The table lists the density and volume per atom of 10 crystals of three elements, which we calculate with r2SCAN in the unnamed plane-wave code. We compute the mean atomic mass from the formula rather than from the simulations.

```
crystal	density (g/cm³)	mean atomic mass (u)	volume per atom (Å³)
SrBeO2 (Cmcm)	4.790	32	11.148
Al4Ni3Ag (Im-3m)	6.353	49	12.803
ZrTi2O (Cmmm)	5.688	51	14.812
BaNb2O6 (P-31m)	4.952	47	15.616
ScNb3Al12 (P4mm)	4.178	40	16.081
Sc3HfIr8 (R3m)	15.444	154	16.585
InCuAg2 (Pmm2)	9.667	99	16.924
Ni3Se2S (Cmcm)	5.976	61	16.952
Mg4Ag3Au (Im-3m)	7.188	77	17.840
Nb2Pd3Se8 (Pbam)	6.185	87	23.477
```

In most cases a larger volume per atom comes with a higher mean atomic mass. Mg4Ag3Au departs from this tendency. Its volume per atom is larger than that of Sc3HfIr8 (17.840 Å³ against 16.585 Å³), but its mean atomic mass is lower (77 u against 154 u). Nb2Pd3Se8 has the largest volume per atom in the table (23.477 Å³), and SrBeO2 has the smallest volume per atom (11.148 Å³).